## A table of formation energy, mean nearest-neighbour distance, maximum zone-centre phonon frequency without LO shift and minimum optical phonon frequency for crystals of space group Pmma

The table below lists the formation energy, mean nearest-neighbour distance, maximum zone-centre phonon frequency without LO shift and minimum optical phonon frequency of 18 crystals of space group Pmma, all calculated with PET-OMat-S in UPET.

```
crystal     formation energy (eV/atom)  mean nearest-neighbour distance (Å)  max. phonon at Γ, no LO shift (cm⁻¹)  min. optical phonon at Γ (cm⁻¹)
ZrHfCu2                        -0.1386                               2.6550                                224.79                            55.67
Nb3V                            0.0522                               2.7281                                233.67                            65.26
ZrTiCu2                        -0.0716                               2.6159                                238.88                            45.82
CoAuSn2                        -0.1126                               2.6124                                243.47                            24.20
NiW                             0.0420                               2.6102                                244.11                            57.12
FeNi2Au                         0.0438                               2.4809                                249.47                            75.38
InNi2Sb                        -0.1868                               2.5843                                254.33                            61.04
FeCoNi2                        -0.0634                               2.4821                                277.79                           140.33
MnCo2Ni                         0.0094                               2.4710                                277.94                           140.45
Pd2SiGe                        -0.4263                               2.5558                                286.01                            23.24
MnFe2Ni3                       -0.0347                               2.5144                                288.22                           108.56
Fe3Co                          -0.0374                               2.4594                                306.87                           112.13
TiNbCo4                        -0.2334                               2.4813                                357.92                            25.07
LiZnFe2As2                     -0.2764                               2.4270                                383.23                            98.04
HfNiSi2                        -0.4929                               2.4501                                404.99                            90.14
WMoN2                          -0.3801                               2.1824                                602.85                           -79.14
VWN2                           -0.6882                               2.1321                                632.17                           -42.44
TaNbN2                         -1.0890                               2.2194                                644.47                           137.03
```

- There is a tendency here: the higher the formation energy, the lower the maximum zone-centre phonon frequency without LO shift. It does not hold for every pair.
- Compared with ZrHfCu2, MnCo2Ni has the higher formation energy (0.0094 eV/atom against -0.1386 eV/atom), yet its maximum zone-centre phonon frequency without LO shift of 277.94 cm⁻¹ is higher than the 224.79 cm⁻¹ of ZrHfCu2.
- The same thing happens with Fe3Co and InNi2Sb. Although Fe3Co has a higher formation energy than InNi2Sb (-0.0374 eV/atom versus -0.1868 eV/atom), its maximum zone-centre phonon frequency without LO shift is higher (306.87 cm⁻¹ versus 254.33 cm⁻¹).
- The highest formation energy in this table is that of Nb3V, 0.0522 eV/atom, while the lowest is that of TaNbN2, -1.0890 eV/atom.

When a phonon frequency in this table is negative, it should be read as imaginary. A beginner can take this as a simple rule: an imaginary frequency means the structure is not stable in the form shown.